Calculated electronic permittivity and minimum direct gap for crystals of two elements

We now look at 6 crystals of two elements. Their electronic permittivity and minimum direct gap, as given below, come from LDA calculations carried out in VASP. The crystal structures were not relaxed with the same method. That step had already been done with PBE. The mean atomic mass is not a calculated result. It follows directly from the chemical formula.

| crystal | structure | mean atomic mass (u) | electronic relative permittivity | minimum direct gap (eV) |
|---|---|---|---|---|
| BaF2 | fluorite | 58 | 2.4 | 6.395 |
| BaCl2 | fluorite | 69 | 3.0 | 5.178 |
| Si3N4 | P6_3/m | 20 | 4.3 | 4.279 |
| AlN | wurtzite | 20 | 4.5 | 4.046 |
| TlI | rock salt | 166 | 5.8 | 2.003 |
| BaH2 | fluorite | 46 | 4.0 | 1.671 |

Crystals with a higher electronic permittivity mostly have a smaller minimum direct gap, although this is a tendency rather than a strict rule. An exception appears with AlN and BaH2. The minimum direct gap of AlN is larger (4.046 eV, against 1.671 eV for BaH2), even though AlN has the higher electronic permittivity (4.5, against 4.0). The largest minimum direct gap in the table belongs to BaF2 (6.395 eV). The smallest minimum direct gap belongs to BaH2 (1.671 eV).